Crystals of space group P6/mmm: shear modulus, elastic constant C44, mean nearest-neighbour distance and elastic constant C11

The table lists the shear modulus, elastic constant C44, mean nearest-neighbour distance and elastic constant C11 of 15 crystals of space group P6/mmm, calculated with PET-OMAD-S in UPET.

| crystal | shear modulus (GPa) | C44 (GPa) | mean nearest-neighbour distance (Å) | C11 (GPa) |
|---|---|---|---|---|
| BaSrGa10 | 15 | 12.25 | 2.82 | 66 |
| CaMg10Cd | 16 | 13.33 | 3.06 | 52 |
| BaLaAl4 | 25 | 28.69 | 2.94 | 106 |
| LuH2Cl | 26 | 3.41 | 2.22 | 133 |
| KYAu10 | 32 | 23.87 | 2.84 | 159 |
| CaCu5 | 44 | 47.62 | 2.54 | 144 |
| CaPd5 | 60 | 58.68 | 2.71 | 201 |
| ZnBe5 | 88 | 83.65 | 2.19 | 224 |
| HfBe5 | 104 | 149.50 | 2.23 | 226 |
| YCo3B2 | 110 | 127.26 | 2.19 | 363 |
| MgB2 | 122 | 67.88 | 2.01 | 443 |
| WB2 | 147 | 130.29 | 1.96 | 574 |
| TaB2 | 182 | 222.19 | 2.00 | 521 |
| TiNbB4 | 222 | 234.05 | 1.97 | 581 |
| HfTi3B8 | 233 | 229.32 | 1.95 | 588 |

The elastic constant C44 peaks at 234.05 GPa for TiNbB4 and bottoms out at 3.41 GPa for LuH2Cl. Crystals with a higher shear modulus mostly have a higher elastic constant C44 as well. LuH2Cl breaks the pattern relative to CaMg10Cd. Its shear modulus is higher (26 GPa against 16 GPa), and still its elastic constant C44 is lower (3.41 GPa against 13.33 GPa).